**Results for crystals that contain carbon: volume per atom and density**

Here the calculated volume per atom and density are shown for 11 crystals that contain carbon. The values come from PBE calculations carried out in the unnamed plane-wave code. The mean atomic mass is taken from the formula of each crystal and does not come from the calculations.

```
crystal            volume per atom (Å³)  mean atomic mass (u)  density (g/cm³)
Mg2C (I4/mmm)                     18.33                  20.2             1.83
AlC (P-3m1)                       12.17                  19.5             2.66
SiC (P4_3)                        11.88                  20.0             2.80
ZnAlC2N2 (P6/mmm)                 13.67                  24.1             2.92
BC (Pmmm)                          6.27                  11.4             3.02
SiC (Pbam)                        10.47                  20.0             3.18
ZrC4 (I4/mmm)                      9.35                  27.9             4.95
Zr3TiC4 (Cmmm)                    12.37                  46.2             6.20
Hf2C5 (C2/m)                      12.32                  59.6             8.03
MgIr4C3 (P4mm)                    16.04                 103.7            10.73
HfC (Pnma)                        12.57                  95.3            12.58
```

The mean atomic mass mostly follows the density, so that a higher density tends to come with a higher mean atomic mass. This does not hold for BC and Mg2C. Although BC has the higher density of the two (3.02 g/cm³ against 1.83 g/cm³), its mean atomic mass is lower, at 11.4 u against 20.2 u. Although the atoms of Mg2C are heavier, it is the less dense of the two, because they take up more room: the volume per atom is 18.33 Å³ against 6.27 Å³ for BC. Density is the mean atomic mass divided by the volume per atom, so this larger volume accounts for the result. The density ranges from 1.83 g/cm³ for Mg2C to 12.58 g/cm³ for HfC.